The table below holds the mean nearest-neighbour distance and density of states near the Fermi level of 11 crystals of space group P-6m2 that contain nitrogen. All values were calculated with PBEsol in VASP.

| crystal | mean nearest-neighbour distance (Å) | DOS within 0.2 eV of the Fermi level (states/eV per atom) |
|---|---|---|
| Na2IN | 2.540 | 0.3 |
| Cd3N | 2.520 | 0.5 |
| Ag6AsN | 2.460 | 0.4 |
| NbMoBr2N2 | 2.359 | 0.9 |
| Ta4NbN5 | 2.215 | 0.0 |
| TaNb2N3 | 2.214 | 0.1 |
| HfTa3N4 | 2.194 | 0.2 |
| Nb2MoN3 | 2.193 | 0.4 |
| Ti4MoN5 | 2.115 | 0.7 |
| MnMoCN | 2.068 | 0.7 |
| Sc2CuGeN4 | 2.009 | 0.4 |

At the extremes of mean nearest-neighbour distance stand Na2IN with 2.540 Å and Sc2CuGeN4 with 2.009 Å. The values of mean nearest-neighbour distance and density of states near the Fermi level in the table appear unrelated.